Calculated effective electron mass and formation energy for crystals of space group C222

Using VASP with r2SCAN, the effective electron mass and formation energy of 14 crystals of space group C222 were calculated, and they are listed in the following table.

| crystal | electron mass (mₑ) | formation energy (eV/atom) |
|---|---|---|
| Zr2TiSnO8 | 3.241 | -3.15 |
| Hf3TiO8 | 1.028 | -3.75 |
| Zr2HfTiO8 | 0.945 | -3.68 |
| Zn2BeF6 | 0.703 | -2.76 |
| Zr3HfO8 | 0.654 | -3.79 |
| ZrHf3O8 | 0.647 | -3.86 |
| HfSi2O6 | 0.563 | -3.21 |
| ZnBe2H6 | 0.553 | 0.00 |
| Si3Sn9O16 | 0.498 | -1.86 |
| ZnBe2Br6 | 0.471 | -1.09 |
| Ga4B2SbAsP4 | 0.314 | -0.14 |
| Y2Sc5InN8 | 0.305 | -1.83 |
| ZnBeCd3Te4Se | 0.130 | -0.55 |
| Zn6Te4SeS | 0.130 | -0.65 |

As a tendency, the effective electron mass decreases as the formation energy increases, so crystals with a higher formation energy mostly show a smaller effective electron mass. The tendency does not hold for Zr2TiSnO8 and ZrHf3O8. Although the formation energy of Zr2TiSnO8 is higher (-3.15 eV/atom against -3.86 eV/atom), its effective electron mass is larger (3.241 mₑ against 0.647 mₑ). The tendency also fails for ZnBe2H6 and Y2Sc5InN8. Although ZnBe2H6 has the higher formation energy, 0.00 eV/atom against -1.83 eV/atom for Y2Sc5InN8, its effective electron mass of 0.553 mₑ is larger than that of Y2Sc5InN8, which is 0.305 mₑ. Zr2TiSnO8 and HfSi2O6 have nearly the same formation energy (-3.15 eV/atom and -3.21 eV/atom) but clearly different effective electron masses (3.241 mₑ and 0.563 mₑ).